# Numerical experiment: minimum direct gaps of crystals that contain oxygen

In this experiment 7 crystals that contain oxygen were calculated with HSE03 in VASP, and their minimum direct gaps are set out below. The crystal structures had been relaxed beforehand with PBE. The column of mean atomic mass derives from the formula alone, not from the calculations.

```
crystal,minimum direct gap (eV),mean atomic mass (u)
ZrHfO4 (P-4m2),5.705,55.62
Ba2TiSnO6 (Fm-3m),3.990,53.72
HfSi2SnO8 (I-4m2),4.103,40.11
Y2SiGeO7 (Cm),5.852,35.50
ZrTiO4 (P2_12_12),3.963,33.85
TiGeO4 (Cmmm),2.530,30.75
SiO2 (P3_121),7.427,20.03
```

Of the crystals in the table, SiO2 has the largest minimum direct gap, at 7.427 eV, and TiGeO4 the smallest, at 2.530 eV. Ordering the crystals by minimum direct gap does not bring the mean atomic mass into any recognisable order. For Ba2TiSnO6 and ZrTiO4 the minimum direct gap is nearly equal (3.990 eV, 3.963 eV), while the mean atomic mass differs markedly (53.72 u, 33.85 u). For the 3 crystals that contain titanium, the mean minimum direct gap comes to 3.494 eV. The remaining crystals average 5.772 eV.